The net spin moments per atom in this table come from RPBE calculations in VASP and cover 10 crystals that contain silicon. Structure relaxation was done earlier with PBEsol, and I kept those structures here. Mean atomic masses are not from the calculations but from the formulas.

```
crystal	net moment per atom (μB)	mean atomic mass (u)
VSiC2 (P3m1)	0.067	25.76
TiNi4SiO8 (F-43m)	0.558	31.34
Co8Si3Ge (Pm)	0.188	52.36
HfCoNiSi2 (I-4m2)	0.145	70.46
MnFeW2Si4 (Pmm2)	0.219	73.85
MnFeW2Si4 (Pmc2_1)	0.236	73.85
FeWSi2 (Amm2)	0.246	73.96
CrIr3Si4 (R3)	0.115	92.62
MnCrIr6Si8 (R3)	0.182	92.81
MnIr3Si4 (R3)	0.247	92.99
```

I looked for a link between mean atomic mass and net spin moment per atom here and did not find a clear one. Of all entries, TiNi4SiO8 has the largest net spin moment per atom, at 0.558 μB, and VSiC2 has the smallest, at 0.067 μB.